### Crystals that contain antimony: calculated minimum optical phonon frequency and shear modulus

Below are 11 crystals that contain antimony. Their minimum optical phonon frequency and shear modulus come from PBEsol calculations carried out in VASP 6.6.1.

```
crystal               min. optical phonon at Γ (cm⁻¹)  shear modulus (GPa)
BiSbTe2Se (C2)                                  32.26                 7.00
PbSbS2Br (C2/m)                                 19.51                15.82
ScAg2SbS4 (P2/m)                                26.63                21.32
Al2GaSb3 (Imm2)                                 57.37                29.49
InAuPdSb (P3m1)                                 75.56                29.96
Al2In2SbP3 (Pm)                                 18.82                31.32
AlGa3SbAs3 (P3m1)                               40.68                33.21
Al8Sb4As3P (C2)                                 55.75                34.11
CoAuSb4 (P2/m)                                  76.15                42.73
In2Ni3Sb (P6/mmm)                               60.62                47.96
VRuSb (half-Heusler)                           194.40                50.48
```

The highest shear modulus belongs to VRuSb, at 50.48 GPa. The lowest belongs to BiSbTe2Se, at 7.00 GPa. Crystals with a higher minimum optical phonon frequency mostly have a higher shear modulus as well. BiSbTe2Se and Al2In2SbP3 go against this tendency: BiSbTe2Se has the higher minimum optical phonon frequency (32.26 cm⁻¹ against 18.82 cm⁻¹), yet its shear modulus, 7.00 GPa, is lower than that of Al2In2SbP3, 31.32 GPa.